Calculated density, isotopically pure lattice thermal conductivity at 300 K and volume per atom for crystals that contain zinc

Here are 10 crystals that contain zinc, each with its density, isotopically pure lattice thermal conductivity at 300 K and volume per atom. None of these numbers is measured. They come from PET-MAD-S 1.6 calculations that I ran in UPET.

```
crystal             density (g/cm³)  lattice thermal conductivity at 300 K, single isotopes (W/(m K))  volume per atom (Å³)
Zn4SeS3 (P-43m)                 4.5                                                             22.21                  20.4
MgZn3Te2Se2 (P3m1)              4.9                                                              9.32                  26.7
MgZnO2 (P4/mmm)                 5.3                                                             18.21                   9.5
Zn4Te3S (P-43m)                 5.4                                                             13.45                  26.1
Zn8SO7 (P3m1)                   5.5                                                             21.34                  12.6
Zn3CdTe2Se2 (P3m1)              5.5                                                              5.20                  27.1
ZnCd2Te3 (P3m1)                 5.7                                                              4.75                  32.9
ZnCdTe2 (Pmn2_1)                5.7                                                              4.99                  31.7
MgZn2O3 (P-3m1)                 5.9                                                              8.39                   9.6
ZnAs (Pbca)                     6.0                                                              3.39                  19.4
```

The highest density in the table belongs to ZnAs, at 6.0 g/cm³, and the lowest to Zn4SeS3, at 4.5 g/cm³. Crystals with a higher density mostly turn out to have a lower isotopically pure lattice thermal conductivity at 300 K. The tendency does not hold for Zn8SO7 compared with MgZn3Te2Se2. Although the density of Zn8SO7 is higher (5.5 g/cm³ against 4.9 g/cm³), its isotopically pure lattice thermal conductivity at 300 K, 21.34 W/(m K), is higher than the 9.32 W/(m K) of MgZn3Te2Se2. The 3 crystals that contain selenium average 5.0 g/cm³ in density. The remaining ones average 5.6 g/cm³.